Calculated work function and density of states near the Fermi level are given here for 11 films with (100) faces. The method is PBEsol, and the program is Quantum ESPRESSO 7.5.

| crystal | crystal structure | film | work function (eV) | DOS within 0.2 eV of the Fermi level (states/eV per atom) |
|---|---|---|---|---|
| NiB(100) | Cmcm | 7.2 Å | 5.14 | 0.3 |
| InPd2Sb(100) | Pmn2_1 | 7.9 Å | 4.53 | 0.4 |
| CoNi2RuSi8(100) | – | 8 Å, Ru at the surface | 5.00 | 0.5 |
| PdPtW(100) | Imm2 | 5.5 Å | 5.00 | 0.5 |
| CrWP4(100) | – | 7 Å, W at the surface | 4.63 | 0.6 |
| V3B4(100) | Immm | 4.4 Å | 4.75 | 0.6 |
| NbAl3(100) | I4/mmm | 7.6 Å | 4.40 | 0.6 |
| Mo2AsP(100) | Pmn2_1 | 9.8 Å | 4.43 | 0.6 |
| ZrTaN(100) | – | 8 Å, Zr at the surface | 3.88 | 0.8 |
| Mn2Ni3Pd(100) | – | 8 Å, Mn at the surface | 3.84 | 0.9 |
| RuRe3(100) | Imm2 | 4.1 Å | 4.57 | 1.0 |

Of the crystals in the table, RuRe3(100) has the highest density of states near the Fermi level, at 1.0 states/eV per atom. The lowest density of states near the Fermi level belongs to NiB(100), at 0.3 states/eV per atom. Where the work function is larger, the density of states near the Fermi level is usually lower. Compare V3B4(100) with InPd2Sb(100). The work function of V3B4(100) is larger: 4.75 eV against 4.53 eV. The density of states near the Fermi level of V3B4(100) is higher: 0.6 states/eV per atom against 0.4 states/eV per atom. For InPd2Sb(100) the work function is 4.53 eV, close to the 4.57 eV of RuRe3(100). The density of states near the Fermi level of InPd2Sb(100), 0.4 states/eV per atom, differs clearly from the 1.0 states/eV per atom of RuRe3(100).